For this report I calculated the Young's modulus, Poisson's ratio and density of 15 crystals that contain titanium, using PET-OMAD-S in UPET 0.3.1, and the results are gathered in the table below.

```
crystal            Young's modulus (GPa)  Poisson's ratio  density (g/cm³)
Hf3TiN4 (P4/mmm)                   386.5           0.2402            12.14
ZrHf2Ti2N5 (C2/m)                  370.4           0.2585             9.54
TiMo4 (Fmmm)                       195.7           0.3507             9.34
Ti2WCN2 (P3m1)                     366.8           0.2766             9.14
TiPtSiGe (Pm)                      135.6           0.3449             9.09
Ti2TaVMo2 (Imm2)                   139.9           0.3634             9.01
TiNi2Sn (Heusler)                  110.0           0.3851             8.57
TiTa2Si6 (C222)                    286.9           0.2100             7.54
TiMoCN (P3m1)                      394.6           0.2680             7.05
TiFe (CsCl type)                   229.7           0.2938             6.94
Ti2IN (P-6m2)                      204.6           0.2342             6.57
TiTaAl4 (Amm2)                     184.3           0.2482             5.96
ZrTi2B6 (R-3m)                     504.8           0.1339             5.14
ZrTi2VSi4 (Pmmm)                   134.8           0.3342             4.98
TiBe (CsCl type)                   185.7           0.2574             3.85
```

The Young's modulus is highest for ZrTi2B6, at 504.8 GPa, and lowest for TiNi2Sn, at 110.0 GPa. Crystals whose Young's modulus is higher mostly turn out to have a lower Poisson's ratio. TiMoCN goes against this. Its Young's modulus is higher than that of Ti2IN (394.6 GPa against 204.6 GPa), yet its Poisson's ratio is higher (0.2680 against 0.2342). Another case that does not fit is Ti2WCN2 against TiTaAl4. Although Ti2WCN2 has the higher Young's modulus, at 366.8 GPa rather than 184.3 GPa, its Poisson's ratio of 0.2766 is higher than the 0.2482 calculated for TiTaAl4. The mean Young's modulus is 344.6 GPa for the 5 crystals that contain nitrogen and 210.7 GPa for all the others.